## Nickel-doped crystals compared by distance to the site's neighbours, change in volume per atom and substitution energy

For 10 nickel-doped crystals, we calculated the distance to the site's neighbours, change in volume per atom and substitution energy with PET-OMat-S, using UPET. The results are collected in the table that follows.

| crystal | crystal structure | defect | mean distance to neighbours (Å) | change in volume (%) | substitution energy (eV) |
|---|---|---|---|---|---|
| Co9S8 | Fm-3m | Ni-doped, cell of 34 atoms | 2.394 | 0.830 | 0.195 |
| Al5FeCu4 | P4/mmm | Ni-doped, cell of 40 atoms | 2.486 | 0.210 | -0.317 |
| TaCo3 | Cu3Au type | Ni-doped, cell of 32 atoms | 2.579 | 0.129 | -0.178 |
| CuPd | CsCl type | Ni-doped, cell of 32 atoms | 2.588 | -0.206 | 0.423 |
| PaIr3 | P4/mmm | Ni-doped, +2.4% biaxial strain in the (001) plane, cell of 32 atoms | 2.881 | -0.388 | 0.620 |
| MgAuPd6 | P4/mmm | Ni-doped, cell of 32 atoms | 2.787 | -0.716 | 0.422 |
| MnPt3 | Cu3Au type | Ni-doped, cell of 32 atoms | 2.728 | -0.870 | 0.254 |
| Li6CoCl8 | Fm-3m | Ni-doped, cell of 30 atoms | 2.477 | -1.289 | 3.508 |
| Al4CuIr | I422 | Ni-doped, cell of 24 atoms | 2.526 | -1.718 | 0.757 |
| TiPtGe | half-Heusler | Ni-doped, cell of 24 atoms | 2.500 | -1.743 | 0.714 |

On the whole, the substitution energy and the change in volume per atom move in opposite directions: where the substitution energy is higher, the change in volume per atom is usually smaller. One exception is Ni-doped CuPd. Its substitution energy of 0.423 eV is higher than the 0.254 eV of Ni-doped MnPt3, but its change in volume per atom, at -0.206 %, is larger than that of Ni-doped MnPt3, at -0.870 %. No crystal here exceeds Ni-doped Co9S8 in change in volume per atom, which reaches 0.830 %, and none falls below Ni-doped TiPtGe, at -1.743 %. These defects carry no charge, and their energies are calculated for atoms exchanged with the pure elements.